## Density of states near the Fermi level and maximum atomic spin moment of point defects in crystals that contain silicon

For 7 point defects in crystals that contain silicon I give here the density of states near the Fermi level and maximum atomic spin moment. The values come from my own calculations with PBEsol, run in Quantum ESPRESSO 7.5.

| crystal | crystal structure | defect | DOS within 0.4 eV of the Fermi level (states/eV per atom) | max. spin moment of an atom (μB) |
|---|---|---|---|---|
| Si3Ge4C | P3m1 | 8.33% Mn | 0.16 | 3.0 |
| FeCo2Si | Heusler | Ge-doped, cell of 32 atoms | 1.07 | 2.7 |
| ZnRu2Si | P4/mmm | 12.5% Fe | 0.72 | 2.1 |
| WSiC2 | R3m | 25% Fe | 0.43 | 1.9 |
| Fe5Si3 | P6_3/mcm | Co-doped, cell of 32 atoms | 0.85 | 1.7 |
| Co3NiSi4 | P4/mmm | 16.7% Fe | 0.65 | 1.0 |
| TaMnSi | P-62m | Ge-doped, cell of 27 atoms | 0.71 | 0.7 |

The maximum atomic spin moment ranges from 0.7 μB for Ge-doped TaMnSi to 3.0 μB for Si3Ge4C with 8.33% Mn. Knowing the maximum atomic spin moment of a crystal in this table tells little about its density of states near the Fermi level.